Each of the 20 crystals of space group Pm that contain germanium in the table was calculated with PBE using the unnamed code, and the columns give their shear modulus and lattice parameter b.

```
crystal,shear modulus (GPa),b (Å)
HfGe5N8,54,3.17
SiGe2SnO8,122,2.94
Si4GeSnN8,83,3.04
NiRuSiGe,97,3.12
Hf5GeN8,45,3.50
Si5GeN8,111,2.96
Ge3SnTe2Se2,19,4.18
Ge5SnN8,65,3.17
Si4GePbN8,72,3.05
Ni2Ru2Si2GeSn,76,3.20
Ge3SnTe2S2,17,4.08
Ni3PtGe4,60,3.56
Si4GeSnC2,76,3.64
Si2GeSnO8,134,2.89
Si7Ge,60,3.87
SiGe3Sn2N8,57,3.19
Ni3PtSi3Ge,71,3.45
Si3Ge2SnN8,80,3.07
Ge3SnTe2SeS,16,4.12
Ni2PdRuSi2Ge2,78,3.17
```

As a rule, though not always, a crystal with a higher shear modulus has a smaller lattice parameter b. Si4GeSnC2 and HfGe5N8 show that the rule can fail. The shear modulus is higher for Si4GeSnC2 (76 GPa) than for HfGe5N8 (54 GPa), whereas the lattice parameter b is larger for Si4GeSnC2 (3.64 Å) than for HfGe5N8 (3.17 Å). Among the entries, 3 crystals contain tellurium. Their shear modulus averages 17 GPa, while the others average 79 GPa. The highest shear modulus in the table belongs to Si2GeSnO8 (134 GPa), the lowest to Ge3SnTe2SeS (16 GPa).